## Minimum direct gap and elastic constant C11 across a set of crystals that contain oxygen

In the following table, 15 crystals that contain oxygen are compared by their minimum direct gap and elastic constant C11. These values come from calculations with PBE in VASP.

```
crystal	minimum direct gap (eV)	C11 (GPa)
NaAu3O2 (P-3m1)	1.53	25.7
MgSnO3 (cubic perovskite)	1.87	294.6
SiSb2O7 (P6_3/m)	1.78	74.0
MgBe3O4 (I-42m)	5.69	278.5
Sc2Ti2O7 (Fd-3m)	2.34	364.2
HfCdO3 (R32)	2.51	218.4
LaGaO3 (R-3c)	3.47	278.7
Al2O3 (R-3c)	5.85	450.8
Ba2CaMoO6 (I4/m)	2.22	178.4
Na2O (Pn-3m)	0.63	26.9
CdMoSnO6 (P312)	2.11	214.5
Ga2O3 (P-3m1)	2.45	227.0
Sr2TiPbO6 (Fm-3m)	1.72	255.0
KBiO2 (R-3m)	1.72	135.2
Be3CdO4 (I-42m)	3.06	267.9
```

- The highest elastic constant C11 is found for Al2O3 and the lowest for NaAu3O2, with values of 450.8 GPa and 25.7 GPa.
- The elastic constant C11 and the minimum direct gap seem to follow each other: in most cases, a crystal with a higher elastic constant C11 also has a larger minimum direct gap.
- An exception is MgSnO3: its elastic constant C11 is higher than that of HfCdO3 (294.6 GPa against 218.4 GPa), yet its minimum direct gap is smaller (1.87 eV against 2.51 eV).
- A further exception is Sr2TiPbO6. Its elastic constant C11 is higher than that of Ba2CaMoO6 (255.0 GPa compared with 178.4 GPa), yet its minimum direct gap (1.72 eV) is smaller than that of Ba2CaMoO6 (2.22 eV).
- With 278.5 GPa and 278.7 GPa, MgBe3O4 and LaGaO3 are very close in elastic constant C11. Their minimum direct gap, however, is 5.69 eV for MgBe3O4 and 3.47 eV for LaGaO3.